**Films with (11-20) faces: electron affinity, minimum direct gap and ionisation energy**

Listed below are 11 films with (11-20) faces with their electron affinity, minimum direct gap and ionisation energy, all calculated in SIESTA 5.4.2 with PBE+D3. The geometries used here had been relaxed with PBEsol.

```
crystal           crystal structure   film  electron affinity (eV)  minimum direct gap (eV)  ionisation energy (eV)
Al3AsP2(11-20)                 P3m1  5.9 Å                   4.999                     0.39                   5.280
ZnHgO2(11-20)                  P3m1  6.7 Å                   4.590                     1.39                   5.921
Hg2TeSe(11-20)                  R3m  9.0 Å                   4.072                     0.94                   5.008
InAlN2(11-20)                  P3m1  9.9 Å                   4.010                     1.14                   5.151
GaBSbAs(11-20)                  R3m  3.8 Å                   3.888                     1.33                   5.073
MgZn2CdO4(11-20)               P3m1  5.0 Å                   3.746                     1.77                   5.503
AlGa2AsP2(11-20)               P3m1  3.9 Å                   3.592                     2.07                   5.501
AlGaInSb3(11-20)               P3m1  4.4 Å                   3.511                     1.39                   4.768
In5BiSb4(11-20)                 R3m  4.6 Å                   3.440                     1.44                   4.555
AlBN2(11-20)                    R3m  8.5 Å                   2.608                     2.62                   4.968
SrClF(11-20)               P6_3/mmc  4.1 Å                   1.376                     5.87                   7.251
```

The minimum direct gap ranges from 0.39 eV for Al3AsP2(11-20) to 5.87 eV for SrClF(11-20). The electron affinity mostly falls as the minimum direct gap rises across the table. ZnHgO2(11-20) has a larger minimum direct gap than InAlN2(11-20) (1.39 eV against 1.14 eV). Its electron affinity, at 4.590 eV, is nevertheless larger than the 4.010 eV of InAlN2(11-20).